Calculated density and mean nearest-neighbour distance of crystals that contain carbon

The density and mean nearest-neighbour distance in this table belong to 10 crystals that contain carbon and result from calculations with MACE-MPA-0 in MACE 0.3.16. You do not need a calculation for the mean atomic mass, since the formula already gives it.

\begin{tabular}{lrrr}
\hline
crystal & density (g/cm³) & mean nearest-neighbour distance (Å) & mean atomic mass (u) \\
\hline
GeC (R3m) & 5.676 & 2.0013 & 42.3 \\
TaV4CN4 (P3m1) & 8.018 & 2.1041 & 45.3 \\
ZnAlNi6C2 (P4/mmm) & 7.318 & 2.0315 & 46.9 \\
ZrC (NiAs type) & 6.606 & 2.3500 & 51.6 \\
Mg2Co3Pd3C2 (P-4m2) & 7.672 & 2.1066 & 56.9 \\
Zr3C2 (P6\_3/mmc) & 6.220 & 2.2766 & 59.5 \\
TiNbW2C4 (Pmm2) & 10.805 & 2.1904 & 69.6 \\
HfGeSnC (P3m1) & 8.029 & 2.2705 & 95.5 \\
Hf4CS2N (P-3m1) & 11.343 & 2.3708 & 100.5 \\
TaCrWC (P3m1) & 13.401 & 2.2801 & 107.2 \\
\hline
\end{tabular}

Hf4CS2N has the largest mean nearest-neighbour distance in the table, 2.3708 Å, and GeC has the smallest, 2.0013 Å. Sort the table by mean atomic mass, and the mean nearest-neighbour distance mostly increases along with it. TiNbW2C4 and ZrC go against the tendency. The mean atomic mass of TiNbW2C4 is higher (69.6 u, compared with 51.6 u), and still its mean nearest-neighbour distance is smaller: 2.1904 Å compared with 2.3500 Å. Calculations like these leave open whether every crystal in the list can be made, and some of them exist only on paper.